For 6 crystals of space group Cmcm that contain nitrogen, the formation energy, effective electron mass and effective hole mass were calculated in VASP 6.6.1 with PBE, and the table collects the results. The mean atomic mass was derived from the formula rather than computed.

\begin{tabular}{lrrrr}
\hline
crystal & formation energy (eV/atom) & mean atomic mass (u) & electron mass (mₑ) & hole mass (mₑ) \\
\hline
ScAlGaN3 & -0.94 & 30.6 & 0.5 & 0.5 \\
Nb3N5 & -0.90 & 43.6 & 0.4 & 0.6 \\
YScInN3 & -1.06 & 48.5 & 0.4 & 0.4 \\
BaCaZnN2 & -0.51 & 54.2 & 0.4 & 0.9 \\
YIn2N3 & -0.41 & 60.1 & 0.2 & 0.7 \\
Ta3N5 & -1.06 & 76.6 & 0.4 & 0.6 \\
\hline
\end{tabular}

On the whole, the effective hole mass rose with the formation energy, though not in every case. One exception was ScAlGaN3: its formation energy was higher than that of Ta3N5 (−0.94 eV/atom against −1.06 eV/atom), yet its effective hole mass was smaller (0.5 mₑ against 0.6 mₑ).